We calculated the Debye temperature, density and longitudinal speed of sound of 10 crystals of space group P4/mmm with PBE, using CP2K. The results are shown in the table below. The mean atomic mass is not a result of the calculations. It follows directly from the chemical formula.

| crystal | mean atomic mass (u) | elastic Debye temperature (K) | density (g/cm³) | longitudinal speed of sound (km/s) |
|---|---|---|---|---|
| NbP4 | 43 | 534.59 | 4.276 | 7.2 |
| RhRu | 102 | 529.29 | 12.053 | 6.6 |
| Al2NiRh | 54 | 480.07 | 6.936 | 6.3 |
| WSiGe | 95 | 510.71 | 10.804 | 6.1 |
| WSnO4 | 61 | 493.77 | 9.281 | 6.1 |
| BaZrSeO2 | 68 | 396.09 | 5.564 | 5.6 |
| Na2BrCl | 40 | 250.70 | 2.595 | 3.8 |
| Pb2SeS | 131 | 210.78 | 7.504 | 3.4 |
| In2TeSe | 109 | 194.76 | 6.294 | 3.4 |
| SnPb3Te4 | 156 | 190.96 | 7.398 | 3.2 |

- Comparing any two crystals in the table, the one with the higher longitudinal speed of sound will usually have the higher Debye temperature too. This is a general pattern rather than a rule without exceptions.
- We can see an exception when we compare Al2NiRh with WSiGe. Al2NiRh has the higher longitudinal speed of sound (6.3 km/s against 6.1 km/s), and yet its Debye temperature of 480.07 K is lower than the 510.71 K of WSiGe.
- If we pick out the 3 crystals that contain selenium, their mean longitudinal speed of sound comes to 4.1 km/s. The others have a mean longitudinal speed of sound of 5.6 km/s.
- Of all the crystals in the table, NbP4 has the highest longitudinal speed of sound, at 7.2 km/s, and SnPb3Te4 has the lowest longitudinal speed of sound, at 3.2 km/s.